### Table of effective electron mass and minimum direct gap for crystals that contain oxygen

The table holds effective electron mass and minimum direct gap for 9 crystals that contain oxygen. The values come from revPBE calculations run in SIESTA. All calculations use structures relaxed earlier with PBEsol. The formula alone determines the mean atomic mass given in the table.

| crystal | structure | electron mass (mₑ) | minimum direct gap (eV) | mean atomic mass (u) |
|---|---|---|---|---|
| LaLu2AlO6 | I4/m | 0.35 | 2.45 | 61 |
| Zr3HfO8 | Pmm2 | 0.81 | 4.22 | 48 |
| WMoO6 | P4cc | 0.24 | 0.75 | 47 |
| BaTiO3 | R3m | 0.95 | 2.60 | 47 |
| Si2As2O | Cmc2_1 | 0.38 | 1.34 | 44 |
| Na2TaNbO6 | R3 | 0.62 | 2.58 | 42 |
| BaAl2SnO6 | I-42m | 0.26 | 0.89 | 41 |
| Zr3SiO8 | Pmm2 | 0.57 | 2.70 | 36 |
| ScZnAlO4 | R3m | 0.42 | 3.55 | 29 |

The tendency is clear but not strict: a larger minimum direct gap usually means a larger effective electron mass. An exception: ScZnAlO4, with minimum direct gap 3.55 eV, has an effective electron mass of 0.42 mₑ, while BaTiO3, with minimum direct gap 2.60 eV, has 0.95 mₑ. So ScZnAlO4 has the larger minimum direct gap, but its effective electron mass is smaller.